The table below lists the effective electron mass, effective hole mass and band gap of 7 crystals that contain tin, as calculated with PBE in CP2K 2026.2. Before the present calculations, all structures were relaxed with rev-vdW-DF2. The mean atomic mass is included for reference. It is derived from the formula, not from the calculations.

| crystal | electron mass (mₑ) | hole mass (mₑ) | mean atomic mass (u) | band gap (eV) |
|---|---|---|---|---|
| ZrPtSnSe6 (R3) | 1.25 | 0.409 | 97.65 | 0.440 |
| TiSnS4 (P-3m1) | 0.67 | 0.742 | 49.14 | 0.342 |
| ZrSnS4 (P-3m1) | 0.48 | 0.742 | 56.36 | 0.794 |
| HfSnS4 (P-3m1) | 0.45 | 0.790 | 70.91 | 0.957 |
| MgSn5O6 (P4mm) | 0.37 | 1.244 | 59.49 | 0.577 |
| GeSnS2 (Pmc2_1) | 0.33 | 0.707 | 63.86 | 0.908 |
| Sn3PbO4 (Cm) | 0.28 | 1.018 | 78.42 | 1.274 |

Of the crystals listed, ZrPtSnSe6 has the largest effective electron mass, 1.25 mₑ, and Sn3PbO4 the smallest, 0.28 mₑ. The band gap and the effective electron mass tend to move in opposite directions: where the band gap is larger, the effective electron mass is usually smaller.

Compare ZrPtSnSe6 with TiSnS4. The band gap is larger for ZrPtSnSe6 (0.440 eV, against 0.342 eV), while the effective electron mass of ZrPtSnSe6 is larger (1.25 mₑ, against 0.67 mₑ). Along TiSnS4 0.67 mₑ, ZrSnS4 0.48 mₑ, HfSnS4 0.45 mₑ, where one element descends its group, the effective electron mass falls steadily.